## Calculated change in volume per atom, distance to the site's neighbours and density of states near the Fermi level of point defects in crystals that contain tin

For 8 point defects in crystals that contain tin, the change in volume per atom, distance to the site's neighbours and density of states near the Fermi level were calculated with LDA using GPAW. The results are collected in the following table.

```
crystal    crystal structure                                           defect  change in volume (%)  mean distance to neighbours (Å)  DOS within 0.4 eV of the Fermi level (states/eV per atom)
Si5GeSnC5               P3m1                                            20% B                  1.89                             2.10                                                       0.16
NbSnS4                 P-3m1                                           25% Sb                  8.87                             2.89                                                       0.36
AuSn               NiAs type                                           25% Pd                 -3.99                             2.73                                                       0.34
Ge3Sn                   P3m1                                          11.1% P                 -1.55                             2.40                                                       0.16
Si4GeSn3                  P2                                           25% Bi                  9.44                             2.77                                                       0.20
CoSn2                 I4/mcm                                           25% Sb                  0.84                             3.10                                                       0.52
NaSn5                P-42_1m                                           10% Cd                 -3.00                             2.85                                                       0.45
SiGeSn2                 Pmm2  25% As, +0.5% biaxial strain in the (001) plane                 -3.09                             2.58                                                       0.33
```

There is a general tendency for the density of states near the Fermi level to be higher in crystals with a larger distance to the site's neighbours. One departure from the trend concerns NbSnS4 with 25% Sb and NaSn5 with 10% Cd. With a distance to the site's neighbours of 2.89 Å, NbSnS4 with 25% Sb lies above NaSn5 with 10% Cd at 2.85 Å, but its density of states near the Fermi level, 0.36 states/eV per atom, is lower than that of NaSn5 with 10% Cd, 0.45 states/eV per atom. The 4 crystals that contain germanium have a mean density of states near the Fermi level of 0.21 states/eV per atom, compared with 0.42 states/eV per atom for the remaining ones.